## Table of elastic constant C11 and shear modulus for crystals that contain aluminium

VASP was used to calculate elastic constant C11 and shear modulus at the PBEsol level for 11 crystals that contain aluminium, and the table reports the values obtained.

| crystal | C11 (GPa) | shear modulus (GPa) |
|---|---|---|
| Al3InO6 (R-3) | 372 | 95.81 |
| ThAl2 (P6/mmm) | 192 | 62.00 |
| AlBAs2 (R3m) | 166 | 59.45 |
| ScAlP2 (P4/mmm) | 193 | 56.94 |
| NbAlCu2 (Heusler) | 190 | 42.33 |
| Al2BSbAs2 (I-4m2) | 134 | 39.68 |
| Al2GaSbAs2 (I-4m2) | 118 | 35.53 |
| Sc2AlGaSe6 (R3) | 102 | 30.05 |
| Al3Cd (P-6m2) | 106 | 24.22 |
| Mg2AlCuS4 (I-42m) | 89 | 23.65 |
| ScAlAs2 (P-4m2) | 96 | 7.99 |

On the whole, elastic constant C11 follows shear modulus. Entries with a higher shear modulus mostly show a higher elastic constant C11. The tendency does not hold for ThAl2 compared with ScAlP2. Although the shear modulus of ThAl2 is higher (62.00 GPa against 56.94 GPa), its elastic constant C11, 192 GPa, is lower than the 193 GPa of ScAlP2. The highest shear modulus in the table belongs to Al3InO6 (95.81 GPa), the lowest to ScAlAs2 (7.99 GPa).